### Table of effective hole mass, minimum direct gap and effective electron mass for crystals of space group C2/m

Calculated effective hole mass, minimum direct gap and effective electron mass of 11 crystals of space group C2/m (mBJ, VASP 6.6.1). The crystal structures had been relaxed with PBEsol before these calculations. Unlike the other columns, the mean atomic mass is taken from the formula.

```
crystal     mean atomic mass (u)  hole mass (mₑ)  minimum direct gap (eV)  electron mass (mₑ)
Sc4InN5                       36             0.7                    2.112                 0.5
TiGe3O8                       33             1.7                    3.342                 1.7
ZrGe3O8                       36             1.8                    3.715                 0.4
HfGe3O8                       44             1.8                    3.810                 0.4
Ge3SnO8                       39             1.6                    3.125                 0.3
KTlO                          86             1.6                    2.730                 0.5
Zr3SiO8                       36             3.1                    3.719                 0.8
LiAu7O4                      121             0.4                    0.824                 1.2
LaY5Ta2O14                    53             2.2                    4.678                 2.0
ScAl6GaN8                     24             0.6                    3.936                 0.8
Ti3SiO8                       25             2.3                    2.591                 1.1
```

No clear link between effective electron mass and effective hole mass appears in these data. The effective electron mass ranges from 0.3 mₑ for Ge3SnO8 to 2.0 mₑ for LaY5Ta2O14.